### Crystals of space group Cm compared by volume per atom and minimum direct gap

All values in the table are calculated. They cover the volume per atom and minimum direct gap of 13 crystals of space group Cm and come from r2SCAN runs in VASP 6.6.1.

| crystal | volume per atom (Å³) | minimum direct gap (eV) |
|---|---|---|
| AlGaIn4Sb6 | 33.131 | 0.23 |
| Ga6As5P | 22.303 | 1.14 |
| AlB3P4 | 13.708 | 1.05 |
| Al4GaB3P8 | 17.009 | 1.21 |
| AlGaO3 | 9.968 | 4.11 |
| Ge2Sb2Se5 | 26.693 | 0.28 |
| Cd6Se5S | 28.306 | 1.05 |
| B4AsN3 | 7.705 | 0.44 |
| AlGa3In2As6 | 24.634 | 0.69 |
| BaSrP2O6 | 15.576 | 1.09 |
| GePbSb2TeSe4 | 30.103 | 0.40 |
| Sn8Pb2Te5Se5 | 31.024 | 0.23 |
| Ga8AsP7 | 20.520 | 1.86 |

On the whole, the minimum direct gap is smaller where the volume per atom is larger. Compare Ga6As5P and B4AsN3: 22.303 Å³ against 7.705 Å³ for the volume per atom, but 1.14 eV against 0.44 eV for the minimum direct gap, so the minimum direct gap of Ga6As5P is larger despite its larger volume per atom. Ga8AsP7 and AlB3P4 go against the tendency too. Although the volume per atom of Ga8AsP7 (20.520 Å³) is larger than that of AlB3P4 (13.708 Å³), the minimum direct gap of Ga8AsP7 (1.86 eV) is larger than that of AlB3P4 (1.05 eV). Splitting the table, the 3 crystals that contain antimony give a mean minimum direct gap of 0.30 eV, the remainder 1.29 eV.